## A survey of band gap, elastic constant C12 and elastic constant C33 in crystals of space group R-3

Using the unnamed code with r2SCAN, the band gap, elastic constant C12 and elastic constant C33 were calculated for 16 crystals of space group R-3, and the results are gathered in the table.

| crystal | band gap (eV) | C12 (GPa) | C33 (GPa) |
|---|---|---|---|
| PdSnH6 | 0.0 | -15 | 57.49 |
| Sn | 0.0 | 26 | 60.68 |
| PdSnBr6 | 0.0 | 31 | 55.06 |
| MnCoF6 | 0.8 | -11 | 104.97 |
| CoPtF6 | 1.4 | 10 | 91.82 |
| TiMnF6 | 1.8 | -17 | 63.09 |
| AlCuC2O6 | 1.8 | 86 | 123.87 |
| MnNiF6 | 1.9 | -10 | 119.65 |
| La2MnZnO6 | 2.4 | 145 | 294.35 |
| CaLa2MnO6 | 3.1 | 98 | 235.70 |
| Li2TaNbO6 | 3.3 | 52 | 301.00 |
| Li2NbSbO6 | 3.4 | 55 | 290.08 |
| MgGeO3 | 4.9 | 145 | 313.91 |
| Ba2LaSbO6 | 4.9 | 127 | 179.69 |
| ScAlO3 | 5.0 | 174 | 348.96 |
| ScAl3O6 | 5.6 | 134 | 339.50 |

Splitting the table helps here: the 3 crystals that contain tin average 0.0 eV in band gap, the remaining ones 3.1 eV. Broadly, crystals with a higher elastic constant C33 also tend to have a larger band gap. La2MnZnO6 does not fit this tendency: its elastic constant C33 is higher than that of Ba2LaSbO6 (294.35 GPa against 179.69 GPa), yet its band gap is smaller (2.4 eV against 4.9 eV).